### Crystals that contain hafnium compared by mean nearest-neighbour distance and formation energy

For 12 crystals that contain hafnium, the mean nearest-neighbour distance and formation energy listed here come from calculations with r2SCAN, carried out in VASP 6.6.1.

| crystal | mean nearest-neighbour distance (Å) | formation energy (eV/atom) |
|---|---|---|
| HfTi3 (P6_3/mmc) | 2.9180 | 0.016 |
| HfPdGe2 (I4/mcm) | 2.7003 | −0.433 |
| CaHfSb2S2 (P4mm) | 2.6918 | −1.126 |
| Hf3Rh3Si2Ge (P-6) | 2.5618 | −1.054 |
| Zr3HfC4 (Cmmm) | 2.3399 | −1.097 |
| HfNbN2 (P-3m1) | 2.2186 | −1.635 |
| Hf2VC3 (P2_1/m) | 2.1887 | −0.894 |
| HfTi2Nb2C2N3 (Imm2) | 2.1817 | −1.367 |
| HfTi2Mo3N6 (P3m1) | 2.1644 | −1.083 |
| ZrHfNb2O8 (Amm2) | 2.0455 | −3.203 |
| HfAl2SnO6 (P4/mmm) | 1.9743 | −2.721 |
| HfTiN2O (I4mm) | 1.9272 | −2.353 |

There is a general trend linking the two properties. Crystals whose mean nearest-neighbour distance is larger mostly have a formation energy that is higher too. The comparison between CaHfSb2S2 and Hf2VC3 breaks the pattern. The mean nearest-neighbour distance is 2.6918 Å for CaHfSb2S2 and 2.1887 Å for Hf2VC3, but the formation energy of CaHfSb2S2, −1.126 eV/atom, is lower than the −0.894 eV/atom found for Hf2VC3.

The highest formation energy in the table belongs to HfTi3, at 0.016 eV/atom, while ZrHfNb2O8 sits at the other end with −3.203 eV/atom. A mean formation energy of −2.759 eV/atom for the 3 crystals that contain oxygen stands against −0.964 eV/atom for all the others.